Calculated net spin moment per atom and density of states near the Fermi level for crystals that contain manganese

The table lists net spin moment per atom and density of states near the Fermi level for 11 crystals that contain manganese. All values were calculated with LDA in FLEUR MaX-R8.1. The geometries are PBEsol-relaxed.

\begin{tabular}{lrr}
\hline
crystal & net moment per atom (μB) & DOS within 0.2 eV of the Fermi level (states/eV per atom) \\
\hline
MnCoS (half-Heusler) & 1.333 & 0.62 \\
Hf2VMn4W (R-3m) & 0.000 & 0.65 \\
MnCoMo2Ge2 (P3m1) & 0.475 & 0.69 \\
MnFe3B4 (Pm) & 0.642 & 0.70 \\
MnNi2Sn (Heusler) & 0.944 & 0.70 \\
MnFePd6 (P4/mmm) & 1.064 & 0.78 \\
Mn3Zn2Au (P-3m1) & 1.615 & 0.95 \\
Mn2Fe5Co3 (P4/mmm) & 1.845 & 1.18 \\
Mn2Ni5Pt (P4/mmm) & 1.048 & 1.30 \\
Mn3NiN (Pm-3m) & 0.000 & 1.33 \\
MnCoNi2 (P2/m) & 1.011 & 1.62 \\
\hline
\end{tabular}

MnFePd6 and Mn2Ni5Pt match closely in net spin moment per atom (1.064 μB, 1.048 μB). They part clearly in density of states near the Fermi level (0.78 states/eV per atom, 1.30 states/eV per atom). No clear trend links the net spin moment per atom to the density of states near the Fermi level here.